The table below lists the density and volume per atom of 13 crystals of 5 elements, all calculated with PBE in VASP.

```json
[
  {"crystal": "Zr2Hf2TiWN6", "structure": "C2", "density (g/cm³)": 10.5, "volume per atom (Å³)": 11.268},
  {"crystal": "TiNiWMoGe8", "structure": "Pm", "density (g/cm³)": 8.2, "volume per atom (Å³)": 16.312},
  {"crystal": "BaLiLuTeO6", "structure": "F-43m", "density (g/cm³)": 7.2, "volume per atom (Å³)": 12.559},
  {"crystal": "Zr5TiV2C4N4", "structure": "P2/m", "density (g/cm³)": 6.5, "volume per atom (Å³)": 11.280},
  {"crystal": "TiTaVMoSi8", "structure": "Pmm2", "density (g/cm³)": 5.8, "volume per atom (Å³)": 14.247},
  {"crystal": "Ga2In2SbAs2P", "structure": "C2", "density (g/cm³)": 5.1, "volume per atom (Å³)": 27.209},
  {"crystal": "Ga5InSb3AsP2", "structure": "Cm", "density (g/cm³)": 5.0, "volume per atom (Å³)": 26.670},
  {"crystal": "Al2GaInSb2As2", "structure": "C2", "density (g/cm³)": 4.7, "volume per atom (Å³)": 28.156},
  {"crystal": "AlGa3SbAs2P", "structure": "Pm", "density (g/cm³)": 4.6, "volume per atom (Å³)": 24.465},
  {"crystal": "Na2LiGa3Se3S3", "structure": "P31c", "density (g/cm³)": 4.1, "volume per atom (Å³)": 20.074},
  {"crystal": "Al8In2Sb4AsP5", "structure": "Cm", "density (g/cm³)": 3.8, "volume per atom (Å³)": 25.550},
  {"crystal": "MgAl2In2CdS8", "structure": "Imm2", "density (g/cm³)": 3.7, "volume per atom (Å³)": 21.456},
  {"crystal": "Rb4Si2GeCS2", "structure": "Cm", "density (g/cm³)": 3.1, "volume per atom (Å³)": 29.045}
]
```

A higher density mostly comes with a smaller volume per atom in this table, though not in every case. Counterexample: Ga2In2SbAs2P, density 5.1 g/cm³, volume per atom 27.209 Å³, against Na2LiGa3Se3S3, density 4.1 g/cm³, volume per atom 20.074 Å³. The density is higher for Ga2In2SbAs2P, the volume per atom larger.

Comparing Ga2In2SbAs2P and Na2LiGa3Se3S3, Ga2In2SbAs2P needs more volume per atom but still ends up denser. The heavier atoms of Ga2In2SbAs2P (84.0 u on average, versus 49.6 u) are what does it, since density is mean atomic mass divided by volume per atom. Splitting the table, the 4 entries that contain titanium come out at a mean volume per atom of 13.277 Å³, compared with 23.909 Å³ for the remainder. The table spans volume per atom values from 11.268 Å³ for Zr2Hf2TiWN6 up to 29.045 Å³ for Rb4Si2GeCS2.